**Calculated maximum shift of a host atom and density of states near the Fermi level for point defects in crystals that contain silicon**

Each of the 13 point defects in crystals that contain silicon in the table was calculated with r2SCAN+rVV10 in the unnamed plane-wave code, and the columns give the maximum shift of a host atom and density of states near the Fermi level that came out.

| crystal | crystal structure | defect | max. shift of a host atom (Å) | DOS within 0.4 eV of the Fermi level (states/eV per atom) |
|---|---|---|---|---|
| Sc2AlSi2 | P4/mbm | Si vacancy, cell of 29 atoms | 0.098 | 0.41 |
| Si3Ge4Sn | P3m1 | Si interstitial, cell of 33 atoms | 1.979 | 0.10 |
| BaSi2 | CdI2 type | Ni interstitial, cell of 55 atoms | 0.602 | 0.29 |
| Th2SiGe | Pmc2_1 | Th vacancy (next to 4 Ge and 3 Si), cell of 31 atoms | 0.215 | 0.63 |
| Si2GeSnC2 | P3m1 | Ge vacancy (site 2 of 2), cell of 47 atoms | 1.851 | 0.08 |
| Nb2Si3C5 | Imm2 | Si vacancy (site 2 of 2), cell of 29 atoms | 0.313 | 0.30 |
| YIr2Si2 | I4/mmm | N interstitial, cell of 26 atoms | 0.440 | 0.25 |
| CoCuSi4 | R-3m | Co interstitial, cell of 25 atoms | 2.370 | 0.22 |
| Zr2V2SiGe | P4mm | V interstitial, cell of 25 atoms | 0.921 | 0.51 |
| NiPtSi2 | Pmc2_1 | Pt interstitial, cell of 33 atoms | 2.455 | 0.25 |
| ThCoSi3 | I4mm | Co vacancy, cell of 24 atoms | 0.048 | 0.37 |
| Ti2MoSi6 | C222 | O interstitial, cell of 37 atoms | 0.343 | 0.29 |
| CaAl8Au4Si | P4mm | Au vacancy (site 3 of 4), cell of 27 atoms | 0.125 | 0.27 |

There is a tendency in the table: a larger maximum shift of a host atom mostly comes with a lower density of states near the Fermi level. Compare the V interstitial in Zr2V2SiGe with the Au vacancy in CaAl8Au4Si. Although the V interstitial in Zr2V2SiGe has a larger maximum shift of a host atom (0.921 Å versus 0.125 Å), its density of states near the Fermi level is higher (0.51 states/eV per atom versus 0.27 states/eV per atom). We see the same kind of deviation for the Th vacancy in Th2SiGe relative to the Co vacancy in ThCoSi3. Its maximum shift of a host atom is larger (0.215 Å, compared with 0.048 Å for the Co vacancy in ThCoSi3), and still its density of states near the Fermi level is higher, at 0.63 states/eV per atom as opposed to 0.37 states/eV per atom.